Computed density of states near the Fermi level and formation energy for a set of crystals of space group P4/mmm that contain nitrogen

For 12 crystals of space group P4/mmm that contain nitrogen, the density of states near the Fermi level and formation energy were calculated with PBE, using CP2K 2026.2, and are listed below. The mean atomic mass requires no calculation. It is fixed by the formula.

| crystal | DOS within 0.2 eV of the Fermi level (states/eV per atom) | mean atomic mass (u) | formation energy (eV/atom) |
|---|---|---|---|
| TiNbCN | 0.39 | 41.7 | -1.1305 |
| ZrCrN2 | 0.36 | 42.8 | -1.1489 |
| V8CN | 1.29 | 43.4 | -0.3119 |
| ZrMoN2 | 0.66 | 53.8 | -0.9640 |
| Zr2SN | 0.53 | 57.1 | -1.3127 |
| Mo2SiN | 0.94 | 58.5 | 0.4961 |
| TaCrN2 | 0.46 | 65.2 | -0.8389 |
| ZrHfCN | 0.23 | 73.9 | -1.4873 |
| TaNbN2 | 0.41 | 75.5 | -1.0211 |
| ZrWN2 | 0.53 | 75.8 | -0.8173 |
| MgHf2IN3 | 0.22 | 78.6 | -1.3100 |
| HfWCN | 0.41 | 97.1 | -0.7499 |

The density of states near the Fermi level is highest for V8CN, at 1.29 states/eV per atom, and lowest for MgHf2IN3, at 0.22 states/eV per atom. Ordering the crystals by density of states near the Fermi level shows that the formation energy is generally higher where the density of states near the Fermi level is higher. ZrMoN2 and HfWCN depart from this tendency. The density of states near the Fermi level of ZrMoN2 is higher (0.66 states/eV per atom against 0.41 states/eV per atom), but its formation energy is lower (-0.9640 eV/atom against -0.7499 eV/atom). Replacing one element by the next one down its group gives the series ZrCrN2 0.36 states/eV per atom, ZrMoN2 0.66 states/eV per atom, ZrWN2 0.53 states/eV per atom. The density of states near the Fermi level does not change in one direction along it. The mean density of states near the Fermi level is 0.29 states/eV per atom among the 3 crystals that contain hafnium and 0.62 states/eV per atom among the others.